For 13 crystals of space group C2/m, Poisson's ratio and maximum zone-centre phonon frequency without LO shift were computed using SevenNet-l3i5+D3(BJ) in SevenNet 0.13.0, and the results are collected below.

| crystal | Poisson's ratio | max. phonon at Γ, no LO shift (cm⁻¹) |
|---|---|---|
| MgCdCl4 | 0.2743 | 287.4 |
| MgHfTiO5 | 0.3226 | 751.9 |
| ScGaCu2O4 | 0.3582 | 684.6 |
| Zr2HfSe6 | 0.2664 | 255.6 |
| Mg4NiO5 | 0.2353 | 555.5 |
| NaLiAl2O4 | 0.2303 | 686.6 |
| In4GeO8 | 0.2630 | 691.0 |
| Sb2Te2Se | 0.2908 | 184.2 |
| Mg3Bi2S2Cl8 | 0.3465 | 462.6 |
| Sc4AlN5 | 0.2322 | 698.0 |
| MgTiO3 | 0.3152 | 851.8 |
| ScInN2 | 0.2786 | 576.7 |
| YSc4N5 | 0.2151 | 621.2 |

For these entries, Poisson's ratio and maximum zone-centre phonon frequency without LO shift appear unrelated. Zr2HfSe6 and In4GeO8 have nearly the same Poisson's ratio (0.2664 and 0.2630) but clearly different maximum zone-centre phonon frequencies without LO shift: 255.6 cm⁻¹ and 691.0 cm⁻¹.